Computed distance to the site's neighbours and change in volume per atom for a set of point defects in crystals that contain carbon

Each of the 13 point defects in crystals that contain carbon in this table has its distance to the site's neighbours and change in volume per atom from a PET-OMAD-S calculation run in UPET.

```
crystal   crystal structure                                                               defect  mean distance to neighbours (Å)  change in volume (%)
HfTi3C3N                R3m                                                             16.7% Pb                            2.558                  7.90
ZrHf5CN5                 Cm                                            O-doped, cell of 48 atoms                            2.336                 -0.27
HfTa4C5                R-3m                                            O-doped, cell of 40 atoms                            2.336                  0.02
Zr2TaC             P6_3/mmc                                                                25% O                            2.273                 -0.83
Si3C                  P-4m2                     16.7% P, +1.2% biaxial strain in the (001) plane                            2.255                 -2.65
HfTaC2                 R-3m                                                                25% W                            2.220                 -0.96
WC                  WC type  O-doped, −1.5% biaxial strain in the (0001) plane, cell of 36 atoms                            2.210                  0.11
Ta3AlC2            P6_3/mmc                                                              16.7% W                            2.179                 -0.80
Si4GeC3               P-43m                                                             6.25% Ga                            2.135                  0.67
Hf2MoC3              P6_3mc                                                              5.56% N                            2.080                 -0.28
Si4PbC5                P3m1                                                                20% B                            2.026                  4.17
MoSiC2                  R3m                                           Ga-doped, cell of 28 atoms                            2.021                  1.52
Si5SnC6                P31m                                            N-doped, cell of 36 atoms                            1.947                 -0.51
```

Knowing the change in volume per atom of a crystal here says little about its distance to the site's neighbours. No other crystal in the table reaches the change in volume per atom of HfTi3C3N with 16.7% Pb, 7.90 %, and none falls below that of Si3C with 16.7% P, -2.65 %.